Calculated with HSE06 in the unnamed code, the volume per atom, maximum zone-centre phonon frequency without LO shift and Fermi velocity of 8 crystals of three elements are collected in the table below.

| crystal | structure | volume per atom (Å³) | max. phonon at Γ, no LO shift (cm⁻¹) | mean Fermi velocity (×10⁵ m/s) |
|---|---|---|---|---|
| Al2NiPt | Heusler | 13.16 | 318.4 | 10.50 |
| AlCu2Mo | P4/mmm | 13.17 | 301.7 | 8.19 |
| InCuSe2 | R-3m | 20.43 | 180.5 | 3.86 |
| NbWMo2 | F-43m | 16.01 | 257.6 | 9.28 |
| Hf2NbN | Cmmm | 16.39 | 667.8 | 4.81 |
| ScZrN2 | R-3m | 11.57 | 593.4 | 9.16 |
| CoPtSi | half-Heusler | 13.44 | 388.4 | 9.43 |
| PdPtSi | half-Heusler | 15.23 | 320.2 | 7.50 |

Where the volume per atom is larger, the Fermi velocity is usually lower. Compare NbWMo2 with AlCu2Mo: the volume per atom is 16.01 Å³ against 13.17 Å³, while the Fermi velocity is 9.28 ×10⁵ m/s against 8.19 ×10⁵ m/s, so NbWMo2 has the higher Fermi velocity despite the larger volume per atom. Of all entries, InCuSe2 reaches the largest volume per atom (20.43 Å³) and ScZrN2 the smallest (11.57 Å³).